**Gap between filled and empty levels and defect formation energy of point defects in crystals that contain hafnium**

The table lists the gap between filled and empty levels and defect formation energy of 12 point defects in crystals that contain hafnium. All values were calculated with PBEsol in Quantum ESPRESSO.

```
crystal     crystal structure                                               defect  gap between filled and empty levels (eV)  defect formation energy (eV)
ZrHfO4                 I4_1/a                         Hf vacancy, cell of 23 atoms                                       0.0                         17.17
HfTiGe2O8                Immm  O vacancy (next to 2 Ge and 1 Hf), cell of 35 atoms                                       1.2                          4.44
SrHfN2                   R-3m                    Sr interstitial, cell of 29 atoms                                       0.0                          7.99
ZrHfTi2O8                  P2    Hf-on-Ti antisite (site 1 of 2), cell of 24 atoms                                       3.2                         -0.76
Ba2SrHf3O9               Cmmm            O vacancy (site 3 of 4), cell of 29 atoms                                       0.4                          6.64
Zr3HfO8                  Amm2    Hf-on-Zr antisite (site 2 of 2), cell of 24 atoms                                       4.2                         -0.30
Hf5GeN8                    Pm            N vacancy (site 4 of 8), cell of 27 atoms                                       0.0                          0.99
ZrHf3O8                 I-42m    Zr-on-Hf antisite (site 2 of 2), cell of 24 atoms                                       4.3                          0.25
HfTiO4               P2_12_12                         Hf vacancy, cell of 23 atoms                                       0.0                         16.96
HfTiPb2O6                P4mm           O vacancy (next to 2 Hf), cell of 29 atoms                                       0.8                          5.20
HfTi3O8                  Cmmm           Ti vacancy (site 1 of 2), cell of 23 atoms                                       0.0                         15.36
LaYHf2O7                 Imma                  Hf-on-La antisite, cell of 44 atoms                                       0.0                          2.59
```

The range of the defect formation energy runs from -0.76 eV for the Hf-on-Ti antisite in ZrHfTi2O8 to 17.17 eV for the Hf vacancy in ZrHfO4. Crystals with a higher defect formation energy mostly have a smaller gap between filled and empty levels. This is a tendency, not a strict rule. Compare the O vacancy in Ba2SrHf3O9 with the N vacancy in Hf5GeN8. The defect formation energy of the O vacancy in Ba2SrHf3O9 is higher, 6.64 eV against 0.99 eV. But the gap between filled and empty levels of the O vacancy in Ba2SrHf3O9 is larger, 0.4 eV against 0.0 eV. We see the same break with the Zr-on-Hf antisite in ZrHf3O8 and the Hf-on-Ti antisite in ZrHfTi2O8. For the Zr-on-Hf antisite in ZrHf3O8, the defect formation energy is 0.25 eV. For the Hf-on-Ti antisite in ZrHfTi2O8, it is -0.76 eV. So the Zr-on-Hf antisite in ZrHf3O8 has the higher defect formation energy of the two. Still, its gap between filled and empty levels is larger: 4.3 eV for the Zr-on-Hf antisite in ZrHf3O8 and 3.2 eV for the Hf-on-Ti antisite in ZrHfTi2O8.